The table below lists the Young's modulus, maximum zone-centre phonon frequency without LO shift, bulk modulus and minimum optical phonon frequency of 9 crystals of space group Cm. All values were calculated with PET-MAD-S 1.6 in UPET.

| crystal | Young's modulus (GPa) | max. phonon at Γ, no LO shift (cm⁻¹) | bulk modulus (GPa) | min. optical phonon at Γ (cm⁻¹) |
|---|---|---|---|---|
| Ge3Sn5C2 | 77.88 | 566.9 | 65.01 | 39.79 |
| In8SbAsP6 | 72.16 | 326.6 | 60.29 | 36.20 |
| Si12Ge3Sn | 122.75 | 494.4 | 79.61 | 67.65 |
| ZrSi3Ge4 | 122.02 | 401.5 | 79.47 | 84.99 |
| GaIn2AsP2 | 88.31 | 345.0 | 64.78 | 64.49 |
| Ge4Sn3Te6Se | 46.32 | 179.2 | 27.75 | 27.63 |
| Zn5Cd5Se8S2 | 56.63 | 304.7 | 55.50 | 27.93 |
| VW3Si6Ge2 | 375.15 | 425.6 | 187.90 | 106.41 |
| ScGa2In3N6 | 171.24 | 657.7 | 150.89 | 91.51 |

The Young's modulus and the minimum optical phonon frequency tend to go together here. Where the Young's modulus is higher, the minimum optical phonon frequency is mostly higher as well. Si12Ge3Sn and ZrSi3Ge4 show an exception. The Young's modulus is higher for Si12Ge3Sn (122.75 GPa, against 122.02 GPa for ZrSi3Ge4), yet the minimum optical phonon frequency of Si12Ge3Sn is lower: 67.65 cm⁻¹ against 84.99 cm⁻¹.

Averaged over the 3 crystals that contain silicon, the minimum optical phonon frequency is 86.35 cm⁻¹, compared with 47.92 cm⁻¹ for the rest. Among these crystals the minimum optical phonon frequency is highest for VW3Si6Ge2 and lowest for Ge4Sn3Te6Se, with values of 106.41 cm⁻¹ and 27.63 cm⁻¹.